This table covers 6 crystals of space group P-3m1 that contain tin. For each crystal it gives band gap, density and lattice parameter a, as calculated with HSE06 in VASP.

```
crystal,band gap (eV),density (g/cm³),a (Å)
Sn2PbTe3,0.524,6.96,4.528
Sn2PbSe3,0.000,6.76,4.302
Sn2PbS3,0.000,5.94,4.159
Li2SnN2,3.327,5.40,3.243
Mg4ZnSnO6,0.847,5.05,3.044
SiSn,0.898,4.52,4.238
```

Of the crystals in the table, Sn2PbTe3 has the largest lattice parameter a, at 4.528 Å. The smallest lattice parameter a belongs to Mg4ZnSnO6, at 3.044 Å. The table shows a tendency. As the density grows, the lattice parameter a mostly grows as well.

The tendency fails for Li2SnN2 and SiSn. The density is 5.40 g/cm³ for Li2SnN2 and 4.52 g/cm³ for SiSn. The lattice parameter a is 3.243 Å for Li2SnN2 and 4.238 Å for SiSn, so that of Li2SnN2 is smaller. The series Sn2PbS3 4.159 Å, Sn2PbSe3 4.302 Å, Sn2PbTe3 4.528 Å differs in one element only, taken from one group. Each step down raises the lattice parameter a.